This table lists the Fermi velocity and volume per atom of 17 crystals of space group Pmmm. All values were calculated with PBEsol in Quantum ESPRESSO 7.5.

```
crystal   mean Fermi velocity (×10⁵ m/s)  volume per atom (Å³)
TiCoPtRu                             3.5                  13.1
AlCuRe2                              4.6                  13.8
InAu2Pd                              6.4                  17.0
Mn2AlCu                              3.1                  12.4
TiCoCuPt                             3.5                  12.7
NiPtRu2                              3.0                  13.1
TiNbGa2                              4.6                  15.5
TiVC2                                4.2                   9.6
AlFe2Cu                              3.7                  11.8
FeNi3                                2.7                  10.6
MnFeNiPd                             3.1                  12.4
TaCoNiRu                             2.9                  12.6
Hg3Sb                                9.4                  24.3
AlAgPtRh                             3.5                  14.6
NbCoIrRu                             4.2                  13.5
CoNiPt2                              3.3                  12.9
TiTaRe2                              6.1                  15.3
```

For Hg3Sb the Fermi velocity is 9.4 ×10⁵ m/s. No crystal in the table goes above that. For FeNi3 it is 2.7 ×10⁵ m/s, and none goes below. A rough rule holds in this set. A larger volume per atom tends to come with a higher Fermi velocity. Treat it as a tendency only. Not every pair follows the trend. For NiPtRu2 the volume per atom is 13.1 Å³ and the Fermi velocity is 3.0 ×10⁵ m/s. For TiVC2 they are 9.6 Å³ and 4.2 ×10⁵ m/s. So NiPtRu2 has the larger volume per atom, but its Fermi velocity is lower.